Calculated density and volume per atom of crystals that contain silicon

Using VASP 6.6.1 at the vdW-DF-cx level, the density and volume per atom were obtained for 6 crystals that contain silicon. They are listed below. The mean atomic mass is fixed by the formula and is not an output of the calculations.

| crystal | density (g/cm³) | volume per atom (Å³) | mean atomic mass (u) |
|---|---|---|---|
| Ti2SiC (P6_3/mmc) | 4.43 | 12.72 | 34 |
| Si3Ge (Fmm2) | 2.97 | 21.94 | 39 |
| Si2GeSn3N8 (Cm) | 6.35 | 11.16 | 43 |
| MnCoIrSi (F-43m) | 11.32 | 12.26 | 84 |
| MnCoRuSi (F-43m) | 8.55 | 11.80 | 61 |
| Si7Sn (Amm2) | 3.00 | 21.82 | 39 |

The density ranges from 2.97 g/cm³ for Si3Ge to 11.32 g/cm³ for MnCoIrSi. Where the density is higher, the mean atomic mass is mostly higher too.

Ti2SiC and Si3Ge go against this: Ti2SiC has the higher density (4.43 g/cm³ against 2.97 g/cm³), yet its mean atomic mass is lower (34 u against 39 u). Density is mass per volume, and here the volume decides it: 21.94 Å³ per atom in Si3Ge against 12.72 Å³ in Ti2SiC. Hence Si3Ge is less dense despite its heavier atoms. Calculations of this kind do not show whether all of these crystals can be made, and some exist only on paper.